**Calculated mean nearest-neighbour distance, surface energy and ionisation energy, films with (11-20) faces**

For 10 films with (11-20) faces I ran PBEsol calculations in VASP. The table gives the resulting mean nearest-neighbour distance, surface energy and ionisation energy.

```
crystal	crystal structure	film	mean nearest-neighbour distance (Å)	surface energy (J/m²)	ionisation energy (eV)
Na4TlBrCl4(11-20)	R-3m	4.1 Å	2.68	0.2	6.3
La2SeO2(11-20)	P-3m1	4.0 Å	2.36	0.8	4.5
CoPtSeO(11-20)	R3m	6.1 Å	1.97	0.7	5.0
MgHgTeSe(11-20)	R3m	4.4 Å	2.59	0.3	5.6
MgZnCd2O4(11-20)	P3m1	6.8 Å	2.00	0.9	5.6
MgZnCdO3(11-20)	P3m1	8.3 Å	1.96	0.9	5.6
ZnCdSe2(11-20)	P3m1	8.3 Å	2.45	0.3	5.8
In5BiSb4(11-20)	R3m	7.0 Å	2.83	0.4	4.5
Si2GeSnC2(11-20)	P3m1	7.0 Å	1.97	1.1	4.4
MgTe(11-20)	wurtzite	13.7 Å	2.75	0.3	5.9
```

A larger mean nearest-neighbour distance tends to go with a lower surface energy, though not in every case. One exception: In5BiSb4(11-20) has a larger mean nearest-neighbour distance than Na4TlBrCl4(11-20), 2.83 Å against 2.68 Å, but its surface energy is higher, 0.4 J/m² against 0.2 J/m². The mean nearest-neighbour distance is largest for In5BiSb4(11-20), with 2.83 Å, and smallest for MgZnCdO3(11-20), with 1.96 Å.